Density and effective electron mass of crystals that contain nitrogen

The table below lists the density and effective electron mass of 11 crystals that contain nitrogen, all calculated with r2SCAN in the unnamed plane-wave code.

| crystal | density (g/cm³) | electron mass (mₑ) |
|---|---|---|
| Y2InN3 (P-3m1) | 6.644 | 0.438 |
| Sc2AlIn2N5 (R-3m) | 6.147 | 0.487 |
| Y3Ga2InN6 (P3m1) | 5.404 | 0.207 |
| Sc2GaN3 (P-3m1) | 5.216 | 0.419 |
| Al2GaInN4 (Cm) | 5.154 | 0.220 |
| AlGaSb4N6 (Cm) | 4.926 | 1.058 |
| YAl2InN4 (P-42m) | 4.874 | 0.236 |
| Al2InB2N5 (R3m) | 4.526 | 0.497 |
| Al6AsN5 (P31m) | 3.567 | 0.283 |
| Sc4AlBN6 (P3m1) | 3.350 | 0.348 |
| Al5AsP3N (R3m) | 2.793 | 0.232 |

No clear pattern connects density with effective electron mass across the table.